Minimum direct gaps of crystals that contain gallium

We calculated the minimum direct gaps of 8 crystals that contain gallium with PBE0. The calculations were run in VASP. The results are in the table. Before these calculations, the structures had been relaxed with a different method, LDA. The mean atomic mass is not a calculated result. It follows from the formula.

\begin{tabular}{lrrr}
\hline
crystal & structure & minimum direct gap (eV) & mean atomic mass (u) \\
\hline
GaInSb2 & P-4m2 & 1.263 & 107 \\
GaInAs2 & P3m1 & 1.469 & 84 \\
GaInAs2 & P-4m2 & 1.536 & 84 \\
Ga2InAs3 & Imm2 & 1.833 & 80 \\
Sc3GaN4 & Cmmm & 2.213 & 33 \\
GaInP2 & P-4m2 & 2.688 & 62 \\
GaAl3N4 & P3m1 & 5.601 & 26 \\
Sc3GaO6 & R3 & 7.212 & 30 \\
\hline
\end{tabular}

Sc3GaO6 has the largest minimum direct gap in the table, at 7.212 eV. GaInSb2 has the smallest minimum direct gap, at 1.263 eV. Crystals with a larger minimum direct gap mostly have a lower mean atomic mass. This is a trend, not a strict rule. GaInP2 and Sc3GaN4 go against this trend. The minimum direct gap of GaInP2 is larger (2.688 eV against 2.213 eV). But its mean atomic mass is higher (62 u against 33 u). We can follow one element down its group: GaInP2 2.688 eV, GaInAs2 (P-4m2) 1.536 eV, GaInSb2 1.263 eV. The minimum direct gap drops from each crystal to the next.